Below are 7 point defects in crystals that contain sodium. For each, the gap between filled and empty levels, maximum shift of a host atom and maximum atomic spin moment were calculated with r2SCAN, using VASP.

```
crystal,crystal structure,defect,gap between filled and empty levels (eV),max. shift of a host atom (Å),max. spin moment of an atom (μB)
Na3BrCl2,I4/mmm,"Na vacancy (next to 4 Br and 2 Cl), cell of 29 atoms",0.00,0.1,0.153
Na2MgC2O6,R-3,"Mg vacancy, cell of 43 atoms",0.00,0.2,0.134
Na3BN2,P2_1/c,"B interstitial, cell of 25 atoms",0.95,1.2,0.162
NaCl,rock salt,"Cl interstitial, cell of 33 atoms",1.40,1.2,0.375
Na2Sb4O11,R-3c,"Na vacancy, cell of 33 atoms",0.02,0.1,0.126
Na2PdC2,P-3m1,"C vacancy, cell of 29 atoms",0.47,0.8,0.502
Na3P,P6_3/mmc,"Na vacancy (9-fold site), cell of 23 atoms",0.00,0.5,0.136
```

A trend is visible. Crystals with a larger maximum shift of a host atom mostly show a larger gap between filled and empty levels. Compare the Na vacancy in Na3P and the Na vacancy in Na2Sb4O11. The maximum shift of a host atom of the Na vacancy in Na3P is larger, at 0.5 Å against 0.1 Å. Yet its gap between filled and empty levels is smaller: 0.00 eV against 0.02 eV.